### Calculated density and volume per atom of crystals of space group Pmmn

For 18 crystals of space group Pmmn, the density and volume per atom were calculated with r2SCAN using VASP and are given below. No calculation is involved in the mean atomic mass, which is given by the formula of each crystal.

| crystal | density (g/cm³) | volume per atom (Å³) | mean atomic mass (u) |
|---|---|---|---|
| LiV2O5 | 3.412 | 11.49 | 24 |
| TiSiGe2O8 | 5.233 | 9.23 | 29 |
| MgZnO2 | 5.308 | 9.52 | 30 |
| CaMnO2 | 4.273 | 12.34 | 32 |
| MgSnO2 | 4.998 | 14.54 | 44 |
| ZrTiS4 | 3.161 | 23.40 | 45 |
| Zr2CN | 6.888 | 12.56 | 52 |
| NiPdSi2 | 7.140 | 12.87 | 55 |
| Ni3Sn | 9.733 | 12.57 | 74 |
| ZrHfSe4 | 6.785 | 23.88 | 98 |
| Hf2SiC | 10.550 | 15.63 | 99 |
| Cu3Bi | 10.281 | 16.14 | 100 |
| PtRu5 | 14.017 | 13.83 | 117 |
| VPdPt | 13.637 | 14.31 | 117 |
| HgTe4S | 6.227 | 33.02 | 124 |
| InAu3 | 15.879 | 18.45 | 176 |
| TaPt3 | 20.333 | 15.64 | 192 |
| Au3Pb | 15.566 | 21.28 | 200 |

A larger volume per atom is in general accompanied by a higher mean atomic mass. One departure is seen for ZrTiS4, whose volume per atom of 23.40 Å³ is larger than the 13.83 Å³ of PtRu5, while its mean atomic mass of 45 u is lower than the 117 u of PtRu5. Although the volume per atom is almost equal for MgSnO2 (14.54 Å³) and VPdPt (14.31 Å³), the mean atomic mass differs markedly, being 44 u and 117 u respectively. Among the crystals listed, HgTe4S has the largest volume per atom, at 33.02 Å³, and TiSiGe2O8 the smallest, at 9.23 Å³. The mean volume per atom is 11.42 Å³ among the 5 crystals that contain oxygen and 17.97 Å³ among the others.